Calculations with PBE in Quantum ESPRESSO 7.5 gave the net spin moment per atom and volume per atom of the 6 crystals of space group I4_1md listed here.

| crystal | net moment per atom (μB) | volume per atom (Å³) |
|---|---|---|
| NbMnN | 0.583 | 11.7 |
| NbCrO4 | 0.500 | 11.1 |
| MnMoB2 | 0.460 | 9.5 |
| FeMoB2 | 0.448 | 9.4 |
| TiSiN | 0.177 | 11.4 |
| HfVO4 | 0.167 | 11.4 |

NbMnN showed the largest net spin moment per atom in the table (0.583 μB), while the smallest net spin moment per atom, 0.167 μB, was found for HfVO4. The net spin moment per atom of a crystal here gave no useful indication of its volume per atom.

PBE usually gives volumes slightly larger than measured ones, so the densities here were expected to be slightly too low.